# The density of states near the Fermi level and work function of films that contain cobalt

The following table gives calculated density of states near the Fermi level and work function for 19 films that contain cobalt. The calculations used PBEsol as implemented in GPAW. The crystal structures were relaxed beforehand with PBE.

| crystal | crystal structure | film | DOS within 0.2 eV of the Fermi level (states/eV per atom) | work function (eV) |
|---|---|---|---|---|
| Fe3Co2(001) | – | 9 Å, Co at the surface | 1.462 | 4.086 |
| CoPt(11-20) | R-3m | 8.1 Å | 1.304 | 4.982 |
| TiCoAuMo(110) | P4mm | 6.7 Å | 1.287 | 4.634 |
| Ti4Co(10-10) | – | 13 Å, Co at the surface | 1.174 | 4.372 |
| CoCu(11-20) | WC type | 6.2 Å | 1.087 | 4.005 |
| Co4Rh(10-10) | – | 11 Å, Rh at the surface | 1.022 | 4.967 |
| Ga2FeCo3As2(001) | – | 9 Å, Fe at the surface | 0.918 | 4.385 |
| Ga2Co3NiAs2(001) | – | 9 Å, Ni at the surface | 0.737 | 4.671 |
| FeCoB2(100) | Pmn2_1 | 4.5 Å | 0.673 | 4.973 |
| TiBeCo2(110) | Heusler | 7.9 Å | 0.659 | 4.573 |
| HfGa2Co3(110) | – | 12 Å, Hf at the surface | 0.649 | 4.219 |
| CoNiAs2(11-20) | P-3m1 | 9.0 Å | 0.616 | 5.043 |
| CoMo2S4(100) | C2/m | 11.3 Å | 0.608 | 3.920 |
| GaCo(110) | – | 12 Å, Ga at the surface | 0.598 | 4.920 |
| CoAuAs2S2(100) | P2_1 | 17.6 Å | 0.532 | 4.734 |
| Al6Co(001) | C2/m | 6.3 Å | 0.526 | 4.101 |
| CoNiSiGe(100) | P2_1 | 13.7 Å | 0.455 | 4.755 |
| TaCo3Ir3Si3Ge2(100) | – | 14 Å, Ta at the surface | 0.446 | 4.194 |
| CoRuSi2(110) | P4/mmm | 8.2 Å | 0.421 | 4.801 |

The table shows no clear relation between the density of states near the Fermi level and the work function.